# The density, mean nearest-neighbour distance and formation energy of crystals of space group Cm

Each of the 9 crystals of space group Cm in this table comes with its density, mean nearest-neighbour distance and formation energy, as calculated with PET-MAD-S 1.6 in UPET.

| crystal | density (g/cm³) | mean nearest-neighbour distance (Å) | formation energy (eV/atom) |
|---|---|---|---|
| In5Sb2As3 | 5.606 | 2.681 | -0.31 |
| W3MoSi7Ge | 9.378 | 2.592 | -0.29 |
| Ge2Sb2Se5 | 5.361 | 2.619 | -0.18 |
| ZrWN | 11.650 | 2.121 | -0.82 |
| Al6As3P2N | 3.261 | 2.236 | -0.64 |
| Zr2Ti3 | 5.425 | 2.923 | 0.05 |
| Ga4AsN3 | 5.936 | 2.022 | -0.30 |
| Sc5InN6 | 4.328 | 2.141 | -1.75 |
| Ge2Sn2Te3Se | 5.934 | 2.840 | -0.17 |

No crystal in the table exceeds the density of ZrWN, at 11.650 g/cm³, and none falls below that of Al6As3P2N, at 3.261 g/cm³. In this set, the density does not follow the mean nearest-neighbour distance in any obvious way. Although the mean nearest-neighbour distance of W3MoSi7Ge (2.592 Å) is close to that of Ge2Sb2Se5 (2.619 Å), the two differ clearly in density: 9.378 g/cm³ for W3MoSi7Ge, 5.361 g/cm³ for Ge2Sb2Se5.